### Crystals of space group I4/mcm: transverse speed of sound, Young's modulus, elastic constant C12 and formation energy

Here you will find 6 crystals of space group I4/mcm, each with its transverse speed of sound, Young's modulus, elastic constant C12 and formation energy as calculated in GPAW 26.7.0 at the r2SCAN level.

```
crystal	transverse speed of sound (km/s)	Young's modulus (GPa)	C12 (GPa)	formation energy (eV/atom)
CoGe2	3.069	200.1	71.0	0.03
Al2Cu	3.082	113.7	84.9	-0.16
InTlSe2	1.440	36.9	17.1	-0.67
GaTlTe2	1.447	36.8	17.8	-0.46
InTlTe2	1.382	34.0	16.2	-0.48
TlSe	1.273	33.8	16.9	-0.29
```

The transverse speed of sound ranges from 1.273 km/s for TlSe up to 3.082 km/s for Al2Cu. A higher elastic constant C12 tends to come with a higher transverse speed of sound in this table. It does not hold for TlSe and InTlTe2. Here the crystal with the higher elastic constant C12, TlSe (16.9 GPa against 16.2 GPa), is also the one whose transverse speed of sound is lower (1.273 km/s against 1.382 km/s).